## Data on distance to the site's neighbours and change in volume per atom for point defects in crystals that contain indium

Calculations with PBEsol in VASP 6.6.1 gave the distance to the site's neighbours and change in volume per atom shown here for 9 point defects in crystals that contain indium.

```
crystal      crystal structure                                            defect  mean distance to neighbours (Å)  change in volume (%)
Al2InP3                   P3m1                        Mg-doped, cell of 24 atoms                             2.48                  -0.8
Mg10InAs                  Amm2                                             5% Cd                             3.12                  -0.6
Sc2Al2InN5                C2/m                        Si-doped, cell of 30 atoms                             2.44                   6.1
In2AsP                     R3m                                            25% Si                             2.46                  -5.3
Sc2Al3In2N7                R3m                                            25% Si                             2.05                  -0.1
In2S3                       Cc                                          12.5% Mg                             2.45                   0.4
GaInP2                     R3m                        Sn-doped, cell of 32 atoms                             2.53                   0.8
YSc2InN4                   R3m  25% Mg, −2.4% biaxial strain in the (0001) plane                             2.27                   0.0
In3SbAsP                  P3m1                                           16.7% S                             2.68                   0.3
```

Of all entries, Si-doped Sc2Al2InN5 has the largest change in volume per atom, 6.1 %, and In2AsP with 25% Si the smallest change in volume per atom, -5.3 %. In this set, the distance to the site's neighbours shows no clear dependence on the change in volume per atom. For the 3 entries that contain arsenic, the mean change in volume per atom is -1.9 %, compared with 1.1 % for all other entries.